# Lattice parameter a, Fermi velocity and formation energy of crystals of space group P3m1 that contain bismuth

The table lists the lattice parameter a, Fermi velocity and formation energy of 7 crystals of space group P3m1 that contain bismuth, calculated with PBEsol in SIESTA.

| crystal | a (Å) | mean Fermi velocity (×10⁵ m/s) | formation energy (eV/atom) |
|---|---|---|---|
| CdSiBi2 | 4.5585 | 4.172 | 0.403 |
| ZnSiBi2 | 4.4661 | 4.149 | 0.387 |
| HgSiBi2 | 4.5898 | 4.287 | 0.379 |
| MgSiBi2 | 4.5456 | 3.411 | 0.295 |
| CoRhBiAs | 3.7834 | 4.386 | 0.008 |
| MnRhBiAs | 3.9890 | 4.191 | -0.008 |
| NiRhBiAs | 3.8668 | 5.092 | -0.053 |

HgSiBi2 has the largest lattice parameter a in the table, 4.5898 Å, and CoRhBiAs the smallest, 3.7834 Å. Crystals with a higher formation energy mostly have a larger lattice parameter a as well. CdSiBi2 goes against this: its formation energy is higher than that of HgSiBi2 (0.403 eV/atom against 0.379 eV/atom), yet its lattice parameter a is smaller (4.5585 Å against 4.5898 Å). Mean lattice parameter a: 4.5400 Å for the 4 crystals that contain silicon, 3.8797 Å for the rest.